**Volume per atom and minimum direct gap of crystals that contain phosphorus**

The values of volume per atom and minimum direct gap shown here for 9 crystals that contain phosphorus were obtained from calculations with WC, run in GPAW.

```
crystal,structure,volume per atom (Å³),minimum direct gap (eV)
Ga4Sb2AsP,I-4,24.92,0.414
Mg4PCl5,P-62m,24.29,2.774
ScPSe2S2,C2,23.85,0.816
Cd2Ge2AsP3,C2,22.84,0.478
Mg3AsP,Pmm2,22.77,1.181
Al4As3P,I-42m,22.29,1.342
Al2GaAs2P,P3m1,22.12,1.336
Al4GaP5,Imm2,20.51,1.496
Ga2BAsP2,I-4m2,18.01,0.398
```

The largest volume per atom in the table belongs to Ga4Sb2AsP (24.92 Å³), the smallest to Ga2BAsP2 (18.01 Å³). The volume per atom and the minimum direct gap vary largely independently of one another across the table. Among the 4 crystals that contain gallium, the volume per atom averages 21.39 Å³. For the remaining crystals, the average is 23.21 Å³.